Calculated band gaps for crystals that contain oxygen

For 13 crystals that contain oxygen, the band gaps below were calculated with rSCAN in GPAW. Structure relaxation was done separately, with PBEsol. No calculation enters the mean atomic mass, which follows from the formula.

| crystal | structure | mean atomic mass (u) | band gap (eV) |
|---|---|---|---|
| LuScTa2O8 | P2 | 59.15 | 4.6 |
| Lu2AlGaO6 | R3 | 54.26 | 5.2 |
| LaCuO3 | cubic perovskite | 50.09 | 0.0 |
| Y2GaInO6 | R3 | 45.83 | 3.5 |
| Zr3N2O3 | Cmc2_1 | 43.71 | 3.2 |
| CuO | P4_2/mmc | 39.77 | 0.0 |
| Li2TaNbO6 | R3 | 38.37 | 4.0 |
| Si2SnS3O3 | P1 | 35.45 | 2.4 |
| SnSiO4 | Cmmm | 35.13 | 2.9 |
| GeO2 | rutile | 34.88 | 2.2 |
| Si3GeO8 | Pmmm | 23.74 | 4.7 |
| ScPO4 | I4_1/amd | 23.32 | 5.2 |
| TiC2O6 | C222 | 18.65 | 3.1 |

Mean atomic mass and band gap show no clear relation in this table.

Some of these crystals exist only on paper, and calculations of this kind cannot show whether all of them can be made.